Calculated electron affinity, minimum direct gap and surface energy of films with (11-20) faces

The electron affinity, minimum direct gap and surface energy of 10 films with (11-20) faces are listed in the table below. All values were calculated with PBE in the unnamed plane-wave code.

| crystal | crystal structure | film | electron affinity (eV) | minimum direct gap (eV) | surface energy (J/m²) |
|---|---|---|---|---|---|
| CdSnTe3(11-20) | R3m | 4.4 Å | 3.947 | 1.2 | 0.0 |
| CaIF(11-20) | P6_3/mmc | 8.3 Å | 2.193 | 3.6 | 0.1 |
| CdHgSeS(11-20) | P3m1 | 8.6 Å | 4.556 | 1.2 | 0.2 |
| SnPb4Te2Se3(11-20) | R3m | 8.9 Å | 3.732 | 1.0 | 0.2 |
| Ga3InSb4(11-20) | R3m | 6.7 Å | 4.447 | 0.4 | 0.4 |
| Ga2SbAs(11-20) | R3m | 10.6 Å | 4.210 | 0.5 | 0.4 |
| In5AsP4(11-20) | R3m | 6.4 Å | 4.453 | 0.9 | 0.6 |
| Al3As2P(11-20) | P3m1 | 4.0 Å | 3.710 | 2.2 | 0.6 |
| SrCeO3(11-20) | P3m1 | 3.9 Å | 2.520 | 2.0 | 0.7 |
| GaAlP2(11-20) | R3m | 7.8 Å | 4.224 | 1.8 | 0.8 |

In most cases, the minimum direct gap is smaller where the electron affinity is larger. The tendency does not hold for CdHgSeS(11-20) and Ga2SbAs(11-20). With an electron affinity of 4.556 eV, CdHgSeS(11-20) exceeds Ga2SbAs(11-20) (4.210 eV), but its minimum direct gap, 1.2 eV, is larger than that of Ga2SbAs(11-20), 0.5 eV. A similar electron affinity does not imply a similar minimum direct gap, as shown by Ga2SbAs(11-20) (4.210 eV, 0.5 eV) and GaAlP2(11-20) (4.224 eV, 1.8 eV).